Below are 7 crystals that contain lead. For each, the formation energy and volume per atom are given. The values come from PBEsol calculations in SIESTA 5.4.2.

| crystal | formation energy (eV/atom) | volume per atom (Å³) |
|---|---|---|
| LiAlPbBi2 (Pmmm) | 0.1988 | 31.44 |
| Li4Au2GePb (R3m) | -0.4439 | 16.48 |
| BaSrPb2O6 (P4/mmm) | -1.7381 | 15.80 |
| SnPbSe2 (P4/nmm) | -0.5507 | 28.04 |
| CuPbH4 (P4/mmm) | 0.3998 | 9.64 |
| HgPtPb4 (I422) | -0.0949 | 25.63 |
| ScPb2BiO6 (Amm2) | -1.6405 | 14.86 |

There is no clear link between the formation energy and the volume per atom in these data. Of all entries, CuPbH4 has the highest formation energy: 0.3998 eV/atom. At the other end is BaSrPb2O6, with -1.7381 eV/atom.